Calculated with rVV10 in VASP 6.6.1, the elastic constant C11, elastic constant C12 and mean nearest-neighbour distance of 7 elemental crystals are summarized in the following table.

| crystal | structure | C11 (GPa) | C12 (GPa) | mean nearest-neighbour distance (Å) |
|---|---|---|---|---|
| Na | bcc | 9.7 | 8.3 | 3.560 |
| Sn | diamond | 51.9 | 27.0 | 2.897 |
| Au | fcc | 143.6 | 124.9 | 2.977 |
| Al | fcc | 115.4 | 60.9 | 2.850 |
| K | bcc | 4.6 | 3.9 | 4.448 |
| Pt | fcc | 276.1 | 200.8 | 2.845 |
| Si | diamond | 151.1 | 54.9 | 2.375 |

Among the crystals listed, the largest mean nearest-neighbour distance is found for K, at 4.448 Å, while Si has the smallest, at 2.375 Å. With few exceptions, the mean nearest-neighbour distance is smaller where the elastic constant C11 is higher. For Au and Sn, the trend does not hold: the elastic constant C11 is 143.6 GPa for Au and 51.9 GPa for Sn, whereas the mean nearest-neighbour distance is 2.977 Å and 2.897 Å, respectively, so the mean nearest-neighbour distance of Au is larger.